## Computed band gaps in crystals that contain oxygen

Here we consider 13 crystals that contain oxygen and report their band gaps, which were calculated at the PBE+D3(BJ) level with the unnamed plane-wave code. The column for mean atomic mass is derived from the chemical formula rather than from the calculations. Band gaps calculated with PBE+D3(BJ) are usually smaller than measured ones.

```
crystal         structure  mean atomic mass (u)  band gap (eV)
SiO2                P-3m1                    20           6.19
Al2O3               P-3m1                    20           1.33
Al2O3            P6_3/mmc                    20           4.77
ZrSiO4           I4_1/amd                    31           4.68
GeO2               rutile                    35           1.41
SrO             CsCl type                    52           2.80
SrO             NiAs type                    52           3.13
BiVO4              I4_1/a                    54           2.15
BaSnO3   cubic perovskite                    61           0.71
Al2Te2O             P-3m1                    65           0.00
OsO2            CdI2 type                    74           0.00
LaRuAsO            P4/nmm                    83           0.00
PbO                  Pmmn                   112           1.25
```

The mean atomic mass and the band gap broadly move in opposite directions: where the mean atomic mass is higher, the band gap is usually smaller. An example of an exception is provided by SrO (NiAs type) and Al2O3 (P-3m1). The mean atomic mass is higher for SrO (NiAs type) (52 u) than for Al2O3 (P-3m1) (20 u), but the band gap is larger for SrO (NiAs type), at 3.13 eV against 1.33 eV.